## Computed lattice parameter a and maximum atomic spin moment of crystals of space group P2_13 that contain iron

This table holds lattice parameter a and maximum atomic spin moment of 6 crystals of space group P2_13 that contain iron. None of it is measured. I calculated everything with PBEsol in VASP.

| crystal | a (Å) | max. spin moment of an atom (μB) |
|---|---|---|
| FeSn | 4.9848 | 1.362 |
| FeGe | 4.5988 | 1.104 |
| FePb | 5.2523 | 2.307 |
| GaFe | 4.6496 | 1.954 |
| Fe3NiSi | 6.0140 | 2.126 |
| AlFe | 4.6153 | 1.562 |

A larger lattice parameter a tends to go with a larger maximum atomic spin moment, though not in every case. Compare FeSn and GaFe. The lattice parameter a of FeSn is larger (4.9848 Å against 4.6496 Å), but its maximum atomic spin moment, 1.362 μB, is smaller than that of GaFe, 1.954 μB. For FeGe and GaFe the lattice parameter a is almost equal (4.5988 Å, 4.6496 Å). Their maximum atomic spin moments differ clearly, 1.104 μB and 1.954 μB.